## Maximum shift of a host atom and defect formation energy for a set of point defects in crystals that contain strontium

I run PBE calculations in the unnamed code for 17 point defects in crystals that contain strontium, and the table shows the resulting maximum shift of a host atom and defect formation energy.

| crystal | crystal structure | defect | max. shift of a host atom (Å) | defect formation energy (eV) |
|---|---|---|---|---|
| BaSrIn2O5 | Cc | In vacancy (4-fold site), cell of 35 atoms | 1.3 | 6.710 |
| Sr2ScVO6 | I4/m | O vacancy (6-fold site), cell of 29 atoms | 0.4 | 3.646 |
| Sr3CaSi8 | R32 | Si vacancy (site 2 of 2), cell of 23 atoms | 0.4 | 0.971 |
| Ba2SrTi3O9 | P4mm | O vacancy (site 2 of 6), cell of 29 atoms | 0.4 | 5.144 |
| SrTiO3 | cubic perovskite | O interstitial, cell of 41 atoms | 0.3 | 3.865 |
| Sr3VRuO7 | I4mm | H interstitial, cell of 25 atoms | 0.3 | 1.500 |
| Sr3Hg2 | P4/mbm | Sr vacancy (6-fold site), cell of 29 atoms | 0.3 | 1.460 |
| Sr3As2O8 | R-3m | O vacancy (2-fold site), cell of 51 atoms | 0.3 | 2.591 |
| SrWO4 | I4_1/a | O vacancy, cell of 23 atoms | 0.2 | 5.382 |
| Sr3Ti2O7 | I4/mmm | O vacancy (site 3 of 3), cell of 47 atoms | 0.2 | 4.939 |
| BaSr2Ti3O9 | P-3m1 | O vacancy (site 2 of 2), cell of 29 atoms | 0.2 | 4.992 |
| SrCa3Hg2Sn2 | P-4m2 | Ca-on-Hg antisite, cell of 32 atoms | 0.2 | 0.887 |
| Sr3LiSbO6 | R-3c | Li-on-Sr antisite, cell of 44 atoms | 0.2 | 4.185 |
| SrAu5 | P6/mmm | Sr vacancy, cell of 53 atoms | 0.2 | 0.205 |
| SrCd2Sb2 | P-3m1 | Sr vacancy, cell of 44 atoms | 0.1 | 3.196 |
| Sr2VGaO6 | Fm-3m | Ga-on-V antisite, cell of 40 atoms | 0.1 | 5.464 |
| BaSrNb2O6 | P4/mmm | O vacancy (6-fold site), cell of 29 atoms | 0.1 | 6.011 |

The defect formation energy ranges from 0.205 eV for the Sr vacancy in SrAu5 up to 6.710 eV for the In vacancy in BaSrIn2O5. Here the maximum shift of a host atom and the defect formation energy seem unrelated, at least in any way the table makes clear. Averaged over the crystals that contain oxygen, 12 in all, the defect formation energy is 4.536 eV. For the rest it is 1.344 eV.

Each defect is neutral, and its energy is for atoms exchanged with the pure elements.